## Formation energy, band gap and effective electron mass, computed for crystals of space group Cm that contain oxygen

Values of formation energy, band gap and effective electron mass for 7 crystals of space group Cm that contain oxygen are given below. They were computed with VASP using PBE+D3(BJ). The mean atomic mass is not a calculated result. It follows from the chemical formula.

<table>
<tr><th>crystal</th><th>formation energy (eV/atom)</th><th>mean atomic mass (u)</th><th>band gap (eV)</th><th>electron mass (mₑ)</th></tr>
<tr><td>ZnSnO2</td><td>−1.3233</td><td>54.02</td><td>1.2</td><td>0.21</td></tr>
<tr><td>ZnSn5O6</td><td>−1.3026</td><td>62.91</td><td>0.7</td><td>0.31</td></tr>
<tr><td>ZnSn7O8</td><td>−1.3193</td><td>64.02</td><td>0.8</td><td>0.28</td></tr>
<tr><td>CdSn5O6</td><td>−1.2824</td><td>66.83</td><td>0.4</td><td>0.44</td></tr>
<tr><td>W3MoS2O6</td><td>−1.6259</td><td>67.30</td><td>0.8</td><td>0.75</td></tr>
<tr><td>W3MoS4O4</td><td>−1.3831</td><td>69.98</td><td>0.8</td><td>0.66</td></tr>
<tr><td>W3MoS6O2</td><td>−1.1443</td><td>72.65</td><td>0.8</td><td>0.90</td></tr>
</table>

The largest value of effective electron mass belongs to W3MoS6O2 (0.90 mₑ), the smallest to ZnSnO2 (0.21 mₑ). The data show a general tendency for effective electron mass to increase as mean atomic mass increases. One exception: mean atomic mass is 64.02 u for ZnSn7O8 and 62.91 u for ZnSn5O6, while effective electron mass is 0.28 mₑ for ZnSn7O8 and 0.31 mₑ for ZnSn5O6, so the effective electron mass of ZnSn7O8 is smaller despite its higher mean atomic mass.